Using UPET 0.3.1 at the PET-OMat-S level, we obtain the density and mean nearest-neighbour distance for 19 crystals that contain selenium. The table below summarizes them. The calculations do not produce the mean atomic mass. We obtain it from the formula.

| crystal | structure | density (g/cm³) | mean atomic mass (u) | mean nearest-neighbour distance (Å) |
|---|---|---|---|---|
| CdHSeCl | P6_3mc | 3.782 | 56.96 | 2.1419 |
| Cu3PSe2S2 | C2 | 4.807 | 55.46 | 2.2288 |
| Zn6TeSeS4 | P3m1 | 4.531 | 60.59 | 2.3907 |
| InCuSeS | P1 | 5.110 | 72.35 | 2.3961 |
| InCuSeS | Cc | 5.122 | 72.35 | 2.3988 |
| Zn4Se3S | R3m | 4.841 | 66.31 | 2.4349 |
| Zn5TeSe2S2 | R3m | 4.807 | 67.66 | 2.4360 |
| Zn4TeSe2S | I-4 | 4.985 | 72.39 | 2.4504 |
| ZrZnCu2Se4 | I-42m | 5.268 | 74.95 | 2.4641 |
| Zn3CdTeSe3 | Pmm2 | 5.254 | 84.13 | 2.5506 |
| Zn4Se3S | P4/mmm | 5.844 | 66.31 | 2.5890 |
| Zn3Hg2Te3Se2 | Cm | 6.301 | 113.81 | 2.6349 |
| SnSeS | Imma | 4.883 | 76.58 | 2.6572 |
| GaIn3Se4 | I-42m | 5.429 | 91.26 | 2.7115 |
| GaGeBiSe4 | I-4m2 | 6.238 | 95.32 | 2.7353 |
| Mg2Pb3Se5 | I4/mmm | 6.580 | 106.51 | 2.8011 |
| Mg4Te3Se | P-6m2 | 4.589 | 69.87 | 2.9242 |
| Sn4Se3S | P4/mmm | 5.700 | 92.98 | 2.9712 |
| CdSn2Pb3Te4Se2 | Cmmm | 7.133 | 136.65 | 3.1145 |

For the mean nearest-neighbour distance, CdSn2Pb3Te4Se2 marks the upper end of the table at 3.1145 Å, and CdHSeCl marks the lower end at 2.1419 Å. The table shows a general tendency for the mean atomic mass to rise as the mean nearest-neighbour distance rises.

One exception concerns Mg4Te3Se and Zn3CdTeSe3: Mg4Te3Se has the larger mean nearest-neighbour distance, 2.9242 Å compared with 2.5506 Å, but its mean atomic mass, 69.87 u, is lower than the 84.13 u of Zn3CdTeSe3. Zn3Hg2Te3Se2 and SnSeS have nearly the same mean nearest-neighbour distance, 2.6349 Å and 2.6572 Å, yet their mean atomic mass differs clearly: 113.81 u against 76.58 u.